Listed below are the maximum zone-centre phonon frequency without LO shift, mean nearest-neighbour distance, minimum optical phonon frequency and density of 14 crystals of space group I-42d, as calculated with PET-OMAD-S in UPET 0.3.1.

```
crystal	max. phonon at Γ, no LO shift (cm⁻¹)	mean nearest-neighbour distance (Å)	min. optical phonon at Γ (cm⁻¹)	density (g/cm³)
CdCN2	2067.8	1.4682	31.1	3.82
Si2BP	764.9	2.0766	196.4	2.70
AlAuS2	433.6	2.3228	-41.1	5.83
CdSiP2	472.0	2.3259	62.7	4.02
CuInS2	313.4	2.3332	65.1	4.85
GaAuS2	345.2	2.3446	-36.8	6.60
SiPbP2	486.5	2.4152	38.1	5.60
GePbP2	368.4	2.4681	30.8	6.04
InAuS2	296.0	2.4823	-42.0	6.58
CaSiAs2	411.9	2.4871	41.8	3.84
AlCuTe2	311.1	2.5780	48.5	5.32
ZnGeSb2	221.3	2.6219	50.4	5.64
RbInS2	337.9	2.6654	46.7	3.70
MgGeSb2	253.4	2.6880	35.2	4.55
```

The largest mean nearest-neighbour distance in the table belongs to MgGeSb2, with 2.6880 Å, and the smallest to CdCN2, with 1.4682 Å. The maximum zone-centre phonon frequency without LO shift and the mean nearest-neighbour distance tend to move in opposite directions: where the maximum zone-centre phonon frequency without LO shift is higher, the mean nearest-neighbour distance is usually smaller.

CaSiAs2 and CuInS2 go against this tendency. With a maximum zone-centre phonon frequency without LO shift of 411.9 cm⁻¹, CaSiAs2 is above CuInS2 (313.4 cm⁻¹), while the mean nearest-neighbour distance of CaSiAs2, 2.4871 Å, is larger than that of CuInS2, 2.3332 Å. Compare RbInS2 with InAuS2 as well: with 337.9 cm⁻¹ against 296.0 cm⁻¹, RbInS2 has the higher maximum zone-centre phonon frequency without LO shift, but with 2.6654 Å against 2.4823 Å, its mean nearest-neighbour distance is larger. Each step down the group in AlAuS2 2.3228 Å, GaAuS2 2.3446 Å, InAuS2 2.4823 Å gives a larger value of the mean nearest-neighbour distance. In this table, imaginary phonon frequencies are listed as negative values. If you see one, the structure is not stable in the form it was computed in.